# Maximum gap near the Fermi level and maximum atomic spin moment of point defects in crystals that contain germanium

For 7 point defects in crystals that contain germanium we calculated the maximum gap near the Fermi level and maximum atomic spin moment with optB88-vdW, using SIESTA 5.4.2. The results are collected in the table below. The structures used here were first relaxed with PBEsol. The tabulated values were then calculated on those fixed structures.

| crystal | crystal structure | defect | max. gap near the Fermi level (eV) | max. spin moment of an atom (μB) |
|---|---|---|---|---|
| ScNbGe2O8 | I-4 | Ge vacancy (site 1 of 2), cell of 23 atoms | 2.503 | 0.68 |
| In2SiGeO7 | Cm | 16.7% Mg | 2.438 | 0.27 |
| Si3Ge3N8 | C2 | Ge vacancy (site 2 of 2), cell of 27 atoms | 2.139 | 0.58 |
| Si2GeSnO8 | C2 | Sb-doped, cell of 48 atoms | 1.771 | 0.32 |
| GeO2 | P3_121 | 5.56% N | 1.415 | 0.78 |
| Ge3N4 | P6_3/m | C-doped, cell of 28 atoms | 0.673 | 0.72 |
| Si2Ge3Sn | Imm2 | V-doped, cell of 30 atoms | 0.200 | 1.33 |

Sorting by maximum gap near the Fermi level and by maximum atomic spin moment gives broadly opposite orders, since crystals with a larger maximum gap near the Fermi level tend to have a smaller maximum atomic spin moment. When the Ge vacancy in ScNbGe2O8 and Sb-doped Si2GeSnO8 are compared, the tendency is reversed: the Ge vacancy in ScNbGe2O8 has the larger maximum gap near the Fermi level, 2.503 eV against 1.771 eV, yet its maximum atomic spin moment is larger, 0.68 μB against 0.32 μB. The largest maximum atomic spin moment in the table belongs to V-doped Si2Ge3Sn, and the smallest maximum atomic spin moment belongs to In2SiGeO7 with 16.7% Mg.